# Maximum gap near the Fermi level, defect formation energy and outward shift of the neighbours in a set of point defects in crystals that contain germanium

This table collects r2SCAN results for the maximum gap near the Fermi level, defect formation energy and outward shift of the neighbours of 9 point defects in crystals that contain germanium. I performed the calculations with VASP 6.6.1.

\begin{tabular}{lrrrrr}
\hline
crystal & crystal structure & defect & max. gap near the Fermi level (eV) & defect formation energy (eV) & mean outward shift of neighbours (Å) \\
\hline
Cd4SiGeO8 & P2/m & Si-on-Cd antisite (site 1 of 2), cell of 28 atoms & 1.15 & 0.68 & -0.2 \\
HfGeO4 & Cmmm & O vacancy (next to 1 Ge and 2 Hf), cell of 23 atoms & 2.26 & 5.65 & -0.1 \\
Ge6Te5Se & Cm & Te vacancy (site 1 of 5), cell of 35 atoms & 0.28 & 2.48 & -0.1 \\
SiGe2SnO8 & Cmmm & O vacancy (next to 1 Ge, 1 Si and 1 Sn), cell of 23 atoms & 2.21 & 4.90 & -0.1 \\
Si2GeSnO8 & Pm & O vacancy (site 7 of 8), cell of 47 atoms & 3.37 & 3.67 & 0.0 \\
ZnGeN2 & R3m & N vacancy (next to 3 Ge and 1 Zn), cell of 27 atoms & 0.75 & 2.91 & 0.0 \\
Si3Ge3N8 & P-6 & Ge vacancy, cell of 27 atoms & 1.85 & 9.08 & 0.1 \\
Si5Ge2C & I-4 & Ge-on-Si antisite (next to 1 C), cell of 32 atoms & 0.46 & 0.27 & 0.1 \\
SiGeO4 & Cmmm & Si vacancy, cell of 23 atoms & 3.78 & 15.13 & 0.1 \\
\hline
\end{tabular}

Of all entries, the Si vacancy in SiGeO4 has the largest maximum gap near the Fermi level (3.78 eV) and the Te vacancy in Ge6Te5Se the smallest (0.28 eV). In general, the maximum gap near the Fermi level is larger where the defect formation energy is higher, although the trend is not strict. An exception: the Ge vacancy in Si3Ge3N8 has a higher defect formation energy than the O vacancy in Si2GeSnO8 (9.08 eV against 3.67 eV), yet its maximum gap near the Fermi level of 1.85 eV is smaller than the 3.37 eV of the O vacancy in Si2GeSnO8. Averaged over the 5 crystals that contain oxygen, the maximum gap near the Fermi level is 2.55 eV. The remaining crystals average 0.84 eV. I consider neutral defects only, with energies taken relative to the pure elements as the reservoirs for exchanged atoms.